Each row is one of 7 point defects in crystals that contain lithium, and the columns give the density of states near the Fermi level and maximum atomic spin moment. The numbers are calculated, using PBEsol as implemented in GPAW.

| crystal | crystal structure | defect | DOS within 0.4 eV of the Fermi level (states/eV per atom) | max. spin moment of an atom (μB) |
|---|---|---|---|---|
| LiTiFePt | F-43m | Sc-doped, cell of 32 atoms | 1.0 | 1.03 |
| Li3LaMn2 | P6/mmm | Y-doped, cell of 36 atoms | 0.8 | 3.36 |
| LiCoAs | P4/nmm | 25% Ga | 0.6 | 0.33 |
| LiMnAs | P4/nmm | 12.5% Sn | 0.6 | 2.05 |
| LiPd2Sn | Heusler | Co-doped, cell of 32 atoms | 0.4 | 0.52 |
| Li3In | Fm-3m | Mn-doped, cell of 32 atoms | 0.4 | 3.65 |
| Li5Al4 | P-3m1 | Fe-doped, cell of 36 atoms | 0.3 | 1.94 |

Knowing the maximum atomic spin moment of a crystal here doesn't let you guess its density of states near the Fermi level. There is no clear pattern between them. If you scan the maximum atomic spin moment column, the top value belongs to Mn-doped Li3In with 3.65 μB and the bottom value to LiCoAs with 25% Ga with 0.33 μB.